Point defects in crystals that contain oxygen and their maximum gap near the Fermi level and maximum atomic spin moment

We tabulate the maximum gap near the Fermi level and maximum atomic spin moment for 12 point defects in crystals that contain oxygen. Every entry was calculated. The method is LDA, and the program is VASP 6.6.1. The structures used here come from a relaxation with HSE06.

```
crystal	crystal structure	defect	max. gap near the Fermi level (eV)	max. spin moment of an atom (μB)
MgSiO3	C2/c	B-doped, cell of 40 atoms	4.57	0.54
Al2O3	Pbcn	Hg-doped, cell of 40 atoms	3.62	0.22
Nb2O5	C2/c	H-doped, cell of 28 atoms	2.29	0.44
Si2N2O	Cmc2_1	Cu-doped, cell of 40 atoms	4.16	0.88
BeO	P4_2/mnm	Au-doped, cell of 64 atoms	3.81	0.46
TiO2	I4_1/amd	Y-doped, cell of 54 atoms	1.99	0.15
SiO2	C2/c	8.33% Br	2.76	0.26
NbAlO4	C2/m	Sn-doped, cell of 36 atoms	3.47	0.56
La2MgHfO6	P2_1/c	8.33% N	3.30	0.48
Sr2SnO4	Cmce	P-doped, cell of 28 atoms	1.20	0.25
ZrSiO4	I4_1/amd	Bi-doped, cell of 48 atoms	2.52	0.16
Na3InP2O8	C2/m	Sn-doped, cell of 56 atoms	2.71	0.50
```

Crystals with a larger maximum gap near the Fermi level mostly have a larger maximum atomic spin moment as well. This is a tendency, not a strict rule. Hg-doped Al2O3 and Sn-doped Na3InP2O8 go against this tendency. Hg-doped Al2O3 has the larger maximum gap near the Fermi level, 3.62 eV against 2.71 eV. Yet its maximum atomic spin moment is smaller, 0.22 μB against 0.50 μB. Au-doped BeO and Sn-doped NbAlO4 likewise go against the tendency. The maximum gap near the Fermi level of Au-doped BeO (3.81 eV) is larger than that of Sn-doped NbAlO4 (3.47 eV). Even so, the maximum atomic spin moment of Au-doped BeO (0.46 μB) is smaller than that of Sn-doped NbAlO4 (0.56 μB). The largest maximum gap near the Fermi level belongs to B-doped MgSiO3, with 4.57 eV. The smallest belongs to P-doped Sr2SnO4, with 1.20 eV.